### Point defects in crystals that contain oxygen: calculated maximum atomic spin moment and maximum gap near the Fermi level

We compute the maximum atomic spin moment and maximum gap near the Fermi level of 10 point defects in crystals that contain oxygen with PBEsol, using VASP, and collect the results in the table below. Before computing these values, we optimize the structures with LDA.

\begin{tabular}{lrrrr}
\hline
crystal & crystal structure & defect & max. spin moment of an atom (μB) & max. gap near the Fermi level (eV) \\
\hline
ZrHfO4 & P-4m2 & Zr vacancy, −0.75\% biaxial strain in the (001) plane, cell of 23 atoms & 0.5 & 3.271 \\
NaAlH2CO5 & Imma & F interstitial, cell of 41 atoms & 0.3 & 5.240 \\
GeO2 & P3\_221 & 16.7\% Al & 0.2 & 3.224 \\
Be5CdO6 & Cm & Be vacancy (site 3 of 5), cell of 35 atoms & 0.4 & 2.820 \\
ZrO2 & P4\_2/nmc & P-doped, cell of 24 atoms & 0.2 & 1.374 \\
InCuO2 & P6\_3/mmc & 6.25\% N & 0.2 & 0.514 \\
AgTcO4 & I4\_1/a & Ag vacancy, cell of 23 atoms & 0.2 & 1.487 \\
Si2CO6 & C2 & Al-doped, cell of 36 atoms & 0.1 & 6.013 \\
NaLiNb2O6 & R3 & Na-on-Nb antisite (site 2 of 2), cell of 40 atoms & 0.6 & 2.206 \\
WPbO4 & I4\_1/a & W-on-Pb antisite, cell of 24 atoms & 1.3 & 1.884 \\
\hline
\end{tabular}

Across the table, the maximum gap near the Fermi level gives no clear indication of the maximum atomic spin moment. The largest maximum gap near the Fermi level belongs to Al-doped Si2CO6 (6.013 eV) and the smallest maximum gap near the Fermi level to InCuO2 with 6.25% N (0.514 eV).